Volume per atom, formation energy and bulk modulus of crystals that contain zinc

The following table gathers 13 crystals that contain zinc. For each of them, the volume per atom, formation energy and bulk modulus were obtained by calculation with PET-OMat-S in UPET.

```
crystal,structure,volume per atom (Å³),formation energy (eV/atom),bulk modulus (GPa)
Zn2Ni3Pt,C2/m,12.52,-0.2284,168.3
Ti4ZnPbC2,P-6m2,14.88,-0.5856,114.8
LuYZn17,R3m,15.99,-0.2249,78.6
Li4Zn4AsP3,P-43m,16.28,-0.5534,56.8
Hf2ZnC,P6_3/mmc,16.54,-0.6095,120.9
HfTi3ZnAu,Cm,17.72,-0.2725,115.8
ZnGaCuS3,Cm,19.51,-0.6433,71.9
CaZnCr4S8,F-43m,19.56,-0.8780,76.0
Zn3CdHgS5,R3m,22.63,-0.6131,59.3
MgZnCd2Se2S2,Fmm2,25.58,-0.8270,51.8
Zn2Ge2Sb3P,C2,27.05,-0.0372,50.1
Zn4CdTe4Se,Imm2,29.55,-0.5089,42.5
ZnCd2Hg2Te5,Imm2,35.13,-0.3328,34.6
```

The highest bulk modulus in the table belongs to Zn2Ni3Pt (168.3 GPa), the lowest to ZnCd2Hg2Te5 (34.6 GPa). A larger volume per atom mostly goes together with a lower bulk modulus in this table, although some crystals depart from this.

Compare CaZnCr4S8 with Li4Zn4AsP3. The volume per atom is 19.56 Å³ for CaZnCr4S8 and 16.28 Å³ for Li4Zn4AsP3, so that of CaZnCr4S8 is larger. Even so, the bulk modulus of CaZnCr4S8, 76.0 GPa, is higher than that of Li4Zn4AsP3, 56.8 GPa. Hf2ZnC and Ti4ZnPbC2 also do not follow the tendency. With 16.54 Å³, the volume per atom of Hf2ZnC is larger than the 14.88 Å³ of Ti4ZnPbC2, while the bulk modulus of Hf2ZnC, 120.9 GPa, is higher than that of Ti4ZnPbC2, 114.8 GPa. The volume per atom of Li4Zn4AsP3 (16.28 Å³) is close to that of Hf2ZnC (16.54 Å³). Their bulk modulus, however, differs clearly, 56.8 GPa against 120.9 GPa. It is useful to split the table. The 4 crystals that contain cadmium average 47.0 GPa in bulk modulus, while the others average 94.8 GPa. A word of caution is in order: the calculations do not establish that each of these crystals can be made, and some of them exist only on paper.